Computed density, effective hole mass, mean nearest-neighbour distance and minimum direct gap across crystals that contain mercury

Below are 13 crystals that contain mercury with their density, effective hole mass, mean nearest-neighbour distance and minimum direct gap, each calculated in VASP using r2SCAN.

| crystal | density (g/cm³) | hole mass (mₑ) | mean nearest-neighbour distance (Å) | minimum direct gap (eV) |
|---|---|---|---|---|
| Hg2Pb6Se5S3 (Pm) | 7.8 | 0.300 | 2.737 | 1.2 |
| ZnCd2HgSe4 (P3m1) | 6.1 | 0.180 | 2.586 | 0.5 |
| Hg2Pb3S5 (C2/m) | 8.0 | 0.647 | 2.799 | 0.8 |
| Zn2CdHgTe4 (Cm) | 6.2 | 0.168 | 2.698 | 0.8 |
| Na2HgI4 (I-4) | 4.1 | 0.999 | 2.907 | 2.6 |
| Mg3HgS4 (P3m1) | 3.6 | 0.518 | 2.465 | 1.7 |
| MgHgGe2As4 (I-4) | 5.6 | 0.078 | 2.490 | 0.3 |
| ZnHg2PbTe4 (R3m) | 6.8 | 0.218 | 2.817 | 0.5 |
| Zn3Be2HgS6 (P3m1) | 4.5 | 0.631 | 2.243 | 1.3 |
| HgPbS2 (P3m1) | 6.4 | 0.722 | 2.636 | 1.1 |
| CdHgS2 (R3m) | 6.1 | 0.178 | 2.555 | 0.5 |
| ZnCd3HgTe4Se (C222) | 6.1 | 0.166 | 2.703 | 0.7 |
| Zn5HgSe2S4 (P3m1) | 5.2 | 0.460 | 2.367 | 1.2 |

Sorting by effective hole mass roughly sorts by minimum direct gap too: the larger the effective hole mass, the larger the minimum direct gap, on the whole. Not every pair follows the rule. The effective hole mass of Hg2Pb3S5 is larger than that of Hg2Pb6Se5S3, 0.647 mₑ against 0.300 mₑ, yet its minimum direct gap, 0.8 eV, is smaller than that of Hg2Pb6Se5S3, 1.2 eV.